Crystals of three elements: minimum direct gaps

Listed below are the minimum direct gaps of 19 crystals of three elements. The numbers come from calculations with r2SCAN+D3(BJ) as the method and GPAW as the code. The mean atomic mass in the table is not a calculated result but follows directly from the formula.

\begin{tabular}{lrr}
\hline
crystal & minimum direct gap (eV) & mean atomic mass (u) \\
\hline
YSbI6 (R3) & 2.89 & 121.5 \\
Pt3SnSe8 (C2/m) & 0.70 & 111.3 \\
Cd2TeSe (P3m1) & 0.69 & 107.8 \\
W4Se5S3 (Pm) & 1.46 & 102.2 \\
WSeS (C2/m) & 1.66 & 98.3 \\
SrSnBr4 (P4/nmm) & 3.17 & 87.7 \\
Sn3Se5S (P31m) & 1.33 & 87.0 \\
Sn2Se3S (Pc) & 1.18 & 84.4 \\
Pt2SnS6 (P-31m) & 1.52 & 77.9 \\
SbSBr (Pnma) & 2.12 & 77.9 \\
SnPBr (P3m1) & 1.37 & 76.5 \\
ZnSn3O4 (Pmm2) & 1.90 & 60.7 \\
MgSn3O4 (P4mm) & 2.00 & 55.6 \\
BaSnF4 (P4/nmm) & 3.92 & 55.3 \\
MgIn2S4 (P6\_3mc) & 0.99 & 54.6 \\
GeSnS4 (I4\_1/a) & 1.66 & 53.3 \\
AlBAs2 (R3m) & 0.92 & 46.9 \\
In2Ge4O11 (P-1) & 1.64 & 40.9 \\
AlB3N4 (C2/m) & 3.51 & 14.4 \\
\hline
\end{tabular}

In these data the minimum direct gap does not follow the mean atomic mass in any evident way. A mean minimum direct gap of 1.17 eV is found for the 6 crystals that contain selenium, compared with 2.12 eV for all others.